For this sheet I ran r2SCAN calculations in VASP 6.6.1 on 15 crystals of space group P2_1/c that contain oxygen. The table gives the resulting maximum atomic spin moments. All structures were first relaxed with PBE+U, and I used them as they were. The column of mean atomic mass needs no calculation, since the formula determines it.

| crystal | mean atomic mass (u) | max. spin moment of an atom (μB) |
|---|---|---|
| V2FeGe2O8 | 33 | 3.7 |
| V2FeP2O10 | 25 | 3.6 |
| TiVO4 | 27 | 1.0 |
| NaFe3O2F6 | 28 | 4.2 |
| FeSO3F | 26 | 4.2 |
| Ti2NiAs2O10 | 31 | 1.7 |
| FeOs2O6 | 59 | 4.0 |
| Lu2MnPtO6 | 70 | 4.4 |
| Rb2K2Ni2O5 | 41 | 1.7 |
| Ca2VOsO6 | 42 | 1.8 |
| Na3MnO3 | 25 | 3.6 |
| MnCuO2F2 | 31 | 3.0 |
| NaCo3O2F6 | 29 | 3.1 |
| K2CoO2 | 34 | 2.4 |
| Co2NiP2O8 | 28 | 2.7 |

In this table I find no clear relation between the maximum atomic spin moment and the mean atomic mass. Averaged over the 5 crystals that contain iron, the maximum atomic spin moment is 3.9 μB. The remaining crystals average 2.5 μB. In this table Lu2MnPtO6 has the largest maximum atomic spin moment, 4.4 μB, and TiVO4 the smallest, 1.0 μB.